Band gaps of crystals that contain arsenic

The band gaps of 9 crystals that contain arsenic were calculated with HSEsol in the unnamed code and are listed below. Structural relaxation was done separately, with PBE. The column of mean atomic mass is derived from the formula alone.

| crystal | mean atomic mass (u) | band gap (eV) |
|---|---|---|
| ZrCoAs (P4/nmm) | 75.03 | 0.00 |
| Ga5As2P3 (R3m) | 59.14 | 1.66 |
| Zn2Ge2As3P (C2) | 66.47 | 0.99 |
| Al4GaAs4P (R3m) | 50.83 | 1.88 |
| V2MnCoAs2 (R3m) | 60.93 | 1.12 |
| Mg4Cu4AsP3 (P-43m) | 43.27 | 1.21 |
| Ga4AsP3 (Amm2) | 55.84 | 1.88 |
| Al3AsP2 (Cmc2_1) | 36.30 | 2.50 |
| Al5Ga4In3As12 (P1) | 69.06 | 1.28 |

Of all entries, Al3AsP2 has the largest band gap and ZrCoAs the smallest: 2.50 eV and 0.00 eV. Mean atomic mass and band gap mostly run opposite: a higher mean atomic mass usually means a smaller band gap. This does not hold for Ga5As2P3 and Mg4Cu4AsP3. The mean atomic mass of Ga5As2P3, 59.14 u, exceeds the 43.27 u of Mg4Cu4AsP3, but the band gap of Ga5As2P3 is larger: 1.66 eV against 1.21 eV.